Crystals of space group P-4 that contain iodine: calculated mean nearest-neighbour distance and lattice parameter c

Covered here: 6 crystals of space group P-4 that contain iodine, each with its mean nearest-neighbour distance and lattice parameter c as calculated by PBE in the unnamed plane-wave code.

| crystal | mean nearest-neighbour distance (Å) | c (Å) |
|---|---|---|
| Pt8PI | 2.4369 | 5.8723 |
| Pd8PI | 2.4085 | 5.8894 |
| Ni8PI | 2.2227 | 5.4395 |
| NaI3O8 | 1.8987 | 6.0052 |
| NaLiI6O16 | 1.8928 | 6.0294 |
| LiI3O8 | 1.8849 | 5.9462 |

As a rule, though not always, the entries with a larger lattice parameter c show a smaller mean nearest-neighbour distance. Pt8PI and Ni8PI run against this tendency: Pt8PI has the larger lattice parameter c of the two (5.8723 Å against 5.4395 Å), yet its mean nearest-neighbour distance is larger (2.4369 Å against 2.2227 Å). Among all entries, Pt8PI shows the largest mean nearest-neighbour distance (2.4369 Å) and LiI3O8 the smallest (1.8849 Å). For Ni8PI 2.2227 Å, Pd8PI 2.4085 Å, Pt8PI 2.4369 Å, where one element moves down its group, the mean nearest-neighbour distance goes up at every step.